# Formation energy, density of states near the Fermi level and mean nearest-neighbour distance across crystals that contain platinum

This table lists 8 crystals that contain platinum. For each one it gives the formation energy, density of states near the Fermi level and mean nearest-neighbour distance. All values were calculated with PBEsol in GPAW 26.7.0.

```
crystal             formation energy (eV/atom)  DOS within 0.2 eV of the Fermi level (states/eV per atom)  mean nearest-neighbour distance (Å)
PdPt3 (Cu3Au type)                       -0.02                                                       1.79                                2.762
FeCoPtRh (Pmmm)                          -0.07                                                       1.18                                2.613
CuPt (CsCl type)                         -0.08                                                       1.05                                2.582
Pd3PtRu2Si3 (Amm2)                       -0.54                                                       0.55                                2.411
PtSi (P4/nmm)                            -0.66                                                       0.13                                2.429
SrPtGe3 (I4mm)                           -0.67                                                       0.33                                2.650
AlPt3 (I4/mcm)                           -0.70                                                       0.50                                2.619
SrPt3O6 (Cmmm)                           -1.08                                                       0.16                                2.038
```

Put the formation energy next to the density of states near the Fermi level. Mostly, when one goes up, so does the other. But look at PtSi and AlPt3. PtSi has the higher formation energy, -0.66 eV/atom against -0.70 eV/atom. Yet its density of states near the Fermi level is lower: 0.13 states/eV per atom against 0.50 states/eV per atom.